The table below lists the volume per atom, Fermi velocity and formation energy of 6 crystals of space group P4/mmm that contain lead. I calculate all values with r2SCAN in VASP.

```
crystal	volume per atom (Å³)	mean Fermi velocity (×10⁵ m/s)	formation energy (eV/atom)
ThPb	30.13	4.675	-0.4022
CuPbPF	18.85	10.736	-0.6724
BaMg2Pb	32.33	5.483	-0.1054
SnPb	30.98	12.346	0.1599
CaMg2Pb	27.80	7.120	-0.1300
CuPbSe2	23.22	5.220	-0.1515
```

Of all the crystals here, BaMg2Pb comes out with the largest volume per atom (32.33 Å³), while CuPbPF has the smallest (18.85 Å³). Crystals with a larger volume per atom mostly have a higher formation energy as well, though not without exception. Against this tendency, ThPb has a larger volume per atom than CaMg2Pb (30.13 Å³ against 27.80 Å³) and yet a lower formation energy (−0.4022 eV/atom against −0.1300 eV/atom).